The values in the table are computed ones: the minimum direct gaps of 9 crystals of three elements, from PBE0 runs in VASP 6.6.1. We did not relax the structures with the same method. They had been relaxed with r2SCAN+rVV10 before these calculations. We list the mean atomic mass as well, but it is fixed by the formula and not computed in these runs.

```
crystal           minimum direct gap (eV)  mean atomic mass (u)
Bi4Te3S3 (C2/m)                     0.977                131.49
W3MoTe8 (Imm2)                      2.003                139.02
PtSn3Se8 (P-3m1)                    2.239                 98.58
WMo3S8 (Imm2)                       2.716                 60.68
GeSn3O4 (P4mm)                      2.835                 61.59
MgSn3O4 (P4mm)                      2.996                 55.55
ZnSn3O4 (P4mm)                      2.996                 60.69
GePb5O8 (P-1)                       4.146                 88.33
AlBN2 (Pmm2)                        4.979                 16.45
```

- If you compare two crystals from the table, the one with the larger minimum direct gap usually has the lower mean atomic mass.
- Compare GePb5O8 with WMo3S8. Although GePb5O8 has a larger minimum direct gap (4.146 eV versus 2.716 eV), its mean atomic mass is higher (88.33 u versus 60.68 u).
- The largest minimum direct gap belongs to AlBN2 (4.979 eV), the smallest minimum direct gap to Bi4Te3S3 (0.977 eV).